Using CP2K 2026.2 at the PBEsol level, I obtained the mean nearest-neighbour distance, elastic constant C11, transverse speed of sound and density for 10 crystals of three elements, as tabulated below.

```
crystal                    mean nearest-neighbour distance (Å)  C11 (GPa)  transverse speed of sound (km/s)  density (g/cm³)
Ti3SnS8 (P-4)                                           2.2831      27.73                              1.88              2.9
KLi2Sb (Heusler)                                        3.1115      55.92                              2.23              3.1
CaGeO3 (cubic perovskite)                               2.0465     311.91                              4.93              4.9
AlIn2Sb3 (P-3m1)                                        2.9563      73.97                              1.39              6.4
ZnSnO3 (R32)                                            2.0478     259.54                              2.87              6.6
NbFeP (half-Heusler)                                    2.3919     384.13                              4.00              7.1
HfSO (P2_13)                                            2.2252     234.71                              2.75              8.4
NbFeSb (half-Heusler)                                   2.5702     333.54                              3.12              8.6
V2FeW (Heusler)                                         2.5549     469.76                              3.30             11.0
HfTaC2 (P4/mmm)                                         2.2495     582.11                              4.03             13.9
```

- As a rule, though not without exceptions, the crystals with a higher elastic constant C11 are also those whose density is higher.
- Compare CaGeO3 and HfSO. The elastic constant C11 of CaGeO3 is higher (311.91 GPa against 234.71 GPa), but its density is lower (4.9 g/cm³ against 8.4 g/cm³), contrary to the tendency.
- I find the highest elastic constant C11 for HfTaC2 and the lowest for Ti3SnS8, at 582.11 GPa and 27.73 GPa respectively.